For 13 crystals that contain cadmium, the effective electron mass, minimum direct gap and effective hole mass given below were obtained from PBEsol+D3(BJ) calculations performed with GPAW. These calculations were performed on structures relaxed earlier with r2SCAN.

```
crystal            electron mass (mₑ)  minimum direct gap (eV)  hole mass (mₑ)
NaCdBO3 (C2/c)                  0.434                    2.052             1.6
MgZn2CdS4 (P3m1)                0.168                    1.526             0.5
MgCdSe2 (P3m1)                  0.123                    1.161             0.4
Cd5PbSe3S3 (P3m1)               0.198                    0.829             0.4
MgCd5SeS5 (P31m)                0.135                    1.216             0.4
ZnCd5SeS5 (P31m)                0.108                    0.958             0.3
BeCd5Se3S3 (P3m1)               0.101                    0.645             0.3
MgCd5Se3S3 (P3m1)               0.103                    0.796             0.3
ZnCd5Se3S3 (P3m1)               0.081                    0.568             0.2
BeCd4Se5 (I-4)                  0.084                    0.894             0.2
ZnCdSe2 (P3m1)                  0.066                    0.596             0.2
Zn2CdTe3 (Cmc2_1)               0.072                    0.933             0.2
ZnCd3Se4 (Pm)                   0.058                    0.531             0.2
```

Among the crystals considered, NaCdBO3 has the largest minimum direct gap (2.052 eV) and ZnCd3Se4 the smallest (0.531 eV). Crystals with a larger minimum direct gap tend to have a larger effective electron mass as well. An exception is MgCdSe2: its minimum direct gap (1.161 eV) is larger than that of Cd5PbSe3S3 (0.829 eV), yet its effective electron mass (0.123 mₑ) is smaller than that of Cd5PbSe3S3 (0.198 mₑ). Another departure concerns Zn2CdTe3, whose minimum direct gap of 0.933 eV exceeds the 0.645 eV of BeCd5Se3S3, while its effective electron mass of 0.072 mₑ is smaller than the 0.101 mₑ obtained for BeCd5Se3S3. For the 10 crystals that contain selenium, the mean minimum direct gap amounts to 0.819 eV. The remaining crystals average 1.504 eV.